Crystals of space group Amm2 that contain oxygen, calculated band gaps

The following band gaps values were obtained from GPAW calculations with r2SCAN. The set comprised 9 crystals of space group Amm2 that contain oxygen. The structures were not relaxed in these runs. They had been relaxed earlier with PBEsol. The mean atomic mass was not a result of the calculations. It followed from the chemical formula.

```json
[
  {"crystal": "BaZr2PbO6", "mean atomic mass (u)": 62.3, "band gap (eV)": 4.0},
  {"crystal": "BaCaZr2O6", "mean atomic mass (u)": 45.6, "band gap (eV)": 4.0},
  {"crystal": "Mg2CrMoO8", "mean atomic mass (u)": 27.0, "band gap (eV)": 2.9},
  {"crystal": "KNaTa2O6", "mean atomic mass (u)": 52.0, "band gap (eV)": 2.7},
  {"crystal": "RbNbO3", "mean atomic mass (u)": 45.3, "band gap (eV)": 2.6},
  {"crystal": "NaNbO3", "mean atomic mass (u)": 32.8, "band gap (eV)": 2.5},
  {"crystal": "KNbO3", "mean atomic mass (u)": 36.0, "band gap (eV)": 2.4},
  {"crystal": "BaSn2PbO6", "mean atomic mass (u)": 67.8, "band gap (eV)": 1.9},
  {"crystal": "Li2NbBiO6", "mean atomic mass (u)": 41.2, "band gap (eV)": 0.9}
]
```

The band gap did not follow the mean atomic mass in any evident way. Replacing one element by the next one down its group did not change the band gap in one direction (NaNbO3 2.5 eV, KNbO3 2.4 eV, RbNbO3 2.6 eV).